## Elastic constant C11, elastic constant C33 and maximum zone-centre phonon frequency without LO shift across crystals of space group R-3m that contain sulfur

Listed here are 18 crystals of space group R-3m that contain sulfur together with their elastic constant C11, elastic constant C33 and maximum zone-centre phonon frequency without LO shift, each obtained from a PET-OMat-S calculation in UPET.

```
crystal     C11 (GPa)  C33 (GPa)  max. phonon at Γ, no LO shift (cm⁻¹)
In2TeS          68.74      54.29                                117.91
Ga2TeS          66.81      68.88                                141.48
Pb5Se4S         74.52      63.04                                196.04
HgSbS2          75.63      64.79                                196.11
Cd4SnSe3S2      92.92      94.61                                208.08
Pb5TeSe2S2      75.04      63.79                                211.08
Pb7Se3S4        79.59      67.42                                214.68
Ge5Se4S         93.19      77.45                                222.05
AuBiS2          76.73      80.06                                230.05
CuSbS2          94.34      95.14                                244.80
ZnPb3S4         42.76      90.49                                245.16
Al2TeS          91.79      68.63                                264.80
Sc2SeS         137.53     135.63                                336.77
Ti2Ni3S2       181.55     259.28                                377.15
InCo3PbS2      140.45     168.51                                397.62
Co3GeSnS2      168.49     188.81                                410.99
ZrSiS4          83.78      80.30                                412.53
Li2Cr3SO8      197.81     267.82                                636.12
```

Of the crystals in the table, Li2Cr3SO8 has the highest elastic constant C11, at 197.81 GPa, and ZnPb3S4 has the lowest, at 42.76 GPa. As a rule, though with exceptions, a crystal whose elastic constant C33 is higher also has a higher elastic constant C11. Among the crystals that break the pattern are ZnPb3S4 and Pb7Se3S4, where a higher elastic constant C33 for ZnPb3S4 (90.49 GPa against 67.42 GPa) goes with a lower elastic constant C11 (42.76 GPa against 79.59 GPa). Ga2TeS is also an exception when set beside HgSbS2, because its elastic constant C33 of 68.88 GPa is higher than the 64.79 GPa of HgSbS2 while its elastic constant C11 of 66.81 GPa is lower than the 75.63 GPa of HgSbS2. In the sequence Al2TeS 91.79 GPa, Ga2TeS 66.81 GPa, In2TeS 68.74 GPa, only one element changes, descending its group, yet the elastic constant C11 goes up at some steps and down at others.